The values in the table below are the effective hole mass and band gap of 11 crystals that contain oxygen, calculated with PBEsol using VASP 6.6.1.

| crystal | structure | hole mass (mₑ) | band gap (eV) |
|---|---|---|---|
| Lu2Y3AlO9 | P31m | 1.058 | 4.3 |
| LuNbO4 | C2/c | 1.740 | 3.5 |
| LaScAl2O6 | P2_1/c | 1.422 | 3.5 |
| CaTa2O6 | P4_2/mnm | 2.487 | 2.6 |
| HfWH2O6 | R-3 | 0.740 | 2.1 |
| ZrTi2Pb3O9 | Cmm2 | 0.509 | 2.0 |
| ZnGe2O5 | P-1 | 2.562 | 2.0 |
| AlAgGe2O6 | R-3 | 2.886 | 1.9 |
| CuAsC2O6 | R-3 | 2.514 | 0.9 |
| TiSnO3 | P4mm | 0.458 | 0.9 |
| MgCd3Sn4O8 | P3m1 | 0.922 | 0.4 |

I looked for a link between the band gap and the effective hole mass, but within this table there is none that stands out. The effective hole mass ranges from 0.458 mₑ for TiSnO3 up to 2.886 mₑ for AlAgGe2O6.